# Band gaps for a set of crystals of space group P4mm

This table holds calculated values for 9 crystals of space group P4mm. It gives their band gaps. LDA in CP2K 2026.2 was used. All structures had been relaxed with r2SCAN first. That is a different method from the one used here. The calculations do not give the mean atomic mass. The formula does.

```
crystal      mean atomic mass (u)  band gap (eV)
HgSn2Pb2Te5                 149.0          0.000
Mn2AlGaPb2                  103.5          0.000
Mn2AlGaSn2                   74.0          0.000
Mn2AlGaIn2                   72.7          0.000
ZrSnPb2O6                    72.0          2.146
Ti2SnPb3O9                   65.3          1.557
YScIn2N4                     52.4          0.490
YScGa2N4                     41.2          0.394
MgZnO2                       30.4          1.753
```

For Mn2AlGaIn2, the mean atomic mass is 72.7 u and the band gap is 0.000 eV. For ZrSnPb2O6, they are 72.0 u and 2.146 eV. So the mean atomic mass matches closely, but the band gap clearly differs. Crystals with a higher mean atomic mass mostly have a smaller band gap. The tendency does not hold for ZrSnPb2O6 and YScGa2N4. The mean atomic mass of ZrSnPb2O6 is higher (72.0 u, against 41.2 u for YScGa2N4). Its band gap is larger (2.146 eV, against 0.394 eV). The mean band gap is 1.819 eV for the crystals that contain oxygen. There are 3 of them. The mean for all other crystals is 0.147 eV.

Measured band gaps are usually larger than those from LDA. The results say nothing about whether each crystal can be made. Some of them exist only on paper.